The following table gives the calculated change in volume per atom, maximum gap near the Fermi level and distance to the site's neighbours of 11 cobalt-doped crystals. The calculations were carried out with PBEsol in VASP.

<table>
<tr><th>crystal</th><th>crystal structure</th><th>defect</th><th>change in volume (%)</th><th>max. gap near the Fermi level (eV)</th><th>mean distance to neighbours (Å)</th></tr>
<tr><td>NiSi3P4</td><td>I-42m</td><td>Co-doped, cell of 32 atoms</td><td>-0.15</td><td>0.2</td><td>2.11</td></tr>
<tr><td>LuNiSb</td><td>half-Heusler</td><td>Co-doped, cell of 24 atoms</td><td>0.03</td><td>0.2</td><td>2.66</td></tr>
<tr><td>Sc2Ni2BiSb</td><td>R3m</td><td>Co-doped, cell of 24 atoms</td><td>-0.03</td><td>0.2</td><td>2.61</td></tr>
<tr><td>Ti2GaCuO6</td><td>R3</td><td>Co-doped, cell of 40 atoms</td><td>-0.42</td><td>0.3</td><td>2.07</td></tr>
<tr><td>InCuO2</td><td>P6_3/mmc</td><td>Co-doped, cell of 32 atoms</td><td>-3.82</td><td>0.4</td><td>1.96</td></tr>
<tr><td>AlAgS2</td><td>I-42d</td><td>Co-doped, cell of 32 atoms</td><td>-2.05</td><td>0.4</td><td>2.28</td></tr>
<tr><td>InAlN2</td><td>P3m1</td><td>Co-doped, cell of 36 atoms</td><td>0.15</td><td>0.4</td><td>2.00</td></tr>
<tr><td>Fe2S3O12</td><td>R-3</td><td>Co-doped, cell of 34 atoms</td><td>-1.13</td><td>0.5</td><td>1.98</td></tr>
<tr><td>LiAlO2</td><td>P3m1</td><td>Co-doped, cell of 36 atoms</td><td>1.21</td><td>0.9</td><td>1.93</td></tr>
<tr><td>ScAl2InO6</td><td>R3</td><td>Co-doped, cell of 40 atoms</td><td>-0.28</td><td>1.6</td><td>1.93</td></tr>
<tr><td>LiBO2</td><td>I-42d</td><td>Co-doped, cell of 32 atoms</td><td>6.05</td><td>3.8</td><td>1.81</td></tr>
</table>

Within this set of crystals, the change in volume per atom shows no evident dependence on the distance to the site's neighbours. At one end of the range lies Co-doped LiBO2, with a change in volume per atom of 6.05 %, and at the other end lies Co-doped InCuO2, with a change in volume per atom of -3.82 %.